So we have 7 crystals of space group R3m. For each, the table shows the refractive index and birefringence, calculated with r2SCAN. The code was the unnamed code. Structures first, then these numbers. The structures were relaxed with PBEsol.

```
crystal,long-wavelength refractive index,"birefringence, extraordinary less ordinary index"
ZrSi2N4,2.7,0.243
SiC,2.6,0.043
Pb2ClF3,1.9,0.019
GaAlN2,2.2,-0.002
Ba2ClF3,1.5,-0.006
Sr2ClF3,1.5,-0.007
Ca2ClF3,1.5,-0.013
```

Split the table. The 4 crystals that contain chlorine have a mean refractive index of 1.6. The others have 2.5. Put the refractive index next to the birefringence. Mostly, when one goes up, so does the other. Here's an exception. The refractive index of GaAlN2, 2.2, is higher than the 1.9 of Pb2ClF3. Even so, the birefringence of GaAlN2 is lower: -0.002, where Pb2ClF3 has 0.019.